Density and Fermi velocity of crystals of space group P3m1

Below are 15 crystals of space group P3m1. Their density and Fermi velocity were calculated with PBE. The program was VASP. Note the difference between the columns. The mean atomic mass follows from the formula, not from the calculations.

| crystal | mean atomic mass (u) | density (g/cm³) | mean Fermi velocity (×10⁵ m/s) |
|---|---|---|---|
| MgGeP2 | 39.72 | 2.854 | 2.51 |
| TiNbN2 | 42.20 | 5.457 | 2.79 |
| NiCuSe2 | 70.05 | 5.852 | 3.65 |
| TiCdSb2 | 100.95 | 5.864 | 2.10 |
| CdSnN2 | 64.78 | 6.554 | 1.80 |
| TaGe2Sn | 111.23 | 6.647 | 3.11 |
| TaCrP2 | 73.72 | 6.791 | 1.75 |
| NbVN | 52.62 | 7.132 | 4.42 |
| GeSnPbC | 102.64 | 7.327 | 6.15 |
| NiAgPdSn | 97.92 | 9.334 | 3.59 |
| CoPd | 82.68 | 10.295 | 3.37 |
| AlCuPt | 95.20 | 10.974 | 6.93 |
| NiAuSnBi | 145.84 | 11.129 | 7.07 |
| CdAg2Au | 131.28 | 11.672 | 11.01 |
| InAuPtSn | 156.40 | 11.805 | 8.35 |

The density and the Fermi velocity tend to rise together. There may be exceptions. An exception is TaCrP2. Its density of 6.791 g/cm³ is higher than the 5.457 g/cm³ of TiNbN2. Its Fermi velocity of 1.75 ×10⁵ m/s is lower than the 2.79 ×10⁵ m/s of TiNbN2. Split the table into two groups. The 3 crystals that contain gold have a mean Fermi velocity of 8.81 ×10⁵ m/s. The rest have a mean of 3.51 ×10⁵ m/s. CdAg2Au has the highest Fermi velocity, with 11.01 ×10⁵ m/s. TaCrP2 has the lowest, with 1.75 ×10⁵ m/s.